Values of maximum atomic spin moment, maximum shift of a host atom and gap between filled and empty levels for point defects in crystals that contain thallium

The following table covers 6 point defects in crystals that contain thallium. It shows their calculated maximum atomic spin moment, maximum shift of a host atom and gap between filled and empty levels, obtained with PBE in VASP.

```
crystal,crystal structure,defect,max. spin moment of an atom (μB),max. shift of a host atom (Å),gap between filled and empty levels (eV)
Tl3AsSe3,R3m,"As-on-Se antisite, cell of 28 atoms",0.239,0.12,0.00
Y3ZnTlP4,P-43m,"Y vacancy, cell of 35 atoms",0.039,0.25,0.00
NaTlO2,R-3m,"Na vacancy, cell of 27 atoms",0.078,0.13,0.00
Sr2TlAsI2,P-6m2,"As vacancy, +0.75% biaxial strain in the (0001) plane, cell of 23 atoms",0.017,0.64,0.00
KTlI2,P4/mmm,"Cu interstitial, cell of 33 atoms",0.139,0.47,0.21
Tl2SnAs2S6,P-3,"S-on-Tl antisite, cell of 33 atoms",0.273,0.38,0.26
```

For most crystals here, the maximum atomic spin moment and the gap between filled and empty levels change in the same direction. A larger maximum atomic spin moment usually comes with a larger gap between filled and empty levels. Not every pair fits. Compare the As-on-Se antisite in Tl3AsSe3 (maximum atomic spin moment 0.239 μB, gap between filled and empty levels 0.00 eV) with the Cu interstitial in KTlI2 (maximum atomic spin moment 0.139 μB, gap between filled and empty levels 0.21 eV). The maximum atomic spin moment is larger for the As-on-Se antisite in Tl3AsSe3, and yet the gap between filled and empty levels is smaller. For the maximum atomic spin moment, the two ends of the range are the S-on-Tl antisite in Tl2SnAs2S6 and the As vacancy in Sr2TlAsI2. The S-on-Tl antisite in Tl2SnAs2S6 sits at the top with 0.273 μB, and the As vacancy in Sr2TlAsI2 sits at the bottom with 0.017 μB. Averaged over the 3 crystals that contain arsenic, the maximum atomic spin moment is 0.176 μB. Averaged over all other crystals, it is 0.085 μB.